## Minimum direct gaps of crystals that contain germanium

Here we have calculated the minimum direct gaps for 15 crystals that contain germanium, using G0W0@PBEsol as the method and VASP 6.6.1 as the program, and collected the results in a table. The geometry of each crystal was taken from a previous relaxation, which used PBEsol as its method. The mean atomic mass in the table is not a result of the calculations. It follows directly from the chemical formula.

| crystal | structure | minimum direct gap (eV) | mean atomic mass (u) |
|---|---|---|---|
| HfPtGe | half-Heusler | 1.67 | 148.7 |
| OsGe | P2_13 | 0.69 | 131.4 |
| TiPtGe | half-Heusler | 2.22 | 105.2 |
| CsGeBr3 | R3m | 1.07 | 89.1 |
| SiGe7 | P-43m | 0.92 | 67.1 |
| Si3Ge4Sn | P-43m | 0.66 | 61.7 |
| TiNiGe | half-Heusler | 2.00 | 59.7 |
| HfGeO4 | Cmmm | 3.43 | 52.5 |
| NaTlGeF6 | F-43m | 8.73 | 46.0 |
| GeSnO4 | Cmmm | 2.67 | 42.6 |
| GeC | P6_3mc | 4.17 | 42.3 |
| CsNaGeF6 | F-43m | 10.34 | 38.1 |
| Li2CdGeO4 | C2/m | 3.95 | 32.9 |
| GeSiC2 | P-4m2 | 2.61 | 31.2 |
| Si3GeO8 | Immm | 6.58 | 23.7 |

There is a clear inverse trend between the mean atomic mass and the minimum direct gap. On the whole, the crystals with a higher mean atomic mass show a smaller minimum direct gap. The comparison of NaTlGeF6 with GeSiC2 goes against the trend. Although NaTlGeF6 has the higher mean atomic mass of the two, 46.0 u rather than 31.2 u, its minimum direct gap is larger: 8.73 eV against 2.61 eV. A second exception comes from HfPtGe and Si3Ge4Sn. Of the two, HfPtGe has the higher mean atomic mass, 148.7 u against 61.7 u, yet its minimum direct gap of 1.67 eV is larger than the 0.66 eV of Si3Ge4Sn. If we sort the table by minimum direct gap, CsNaGeF6 comes out on top with 10.34 eV, and Si3Ge4Sn sits at the bottom with 0.66 eV.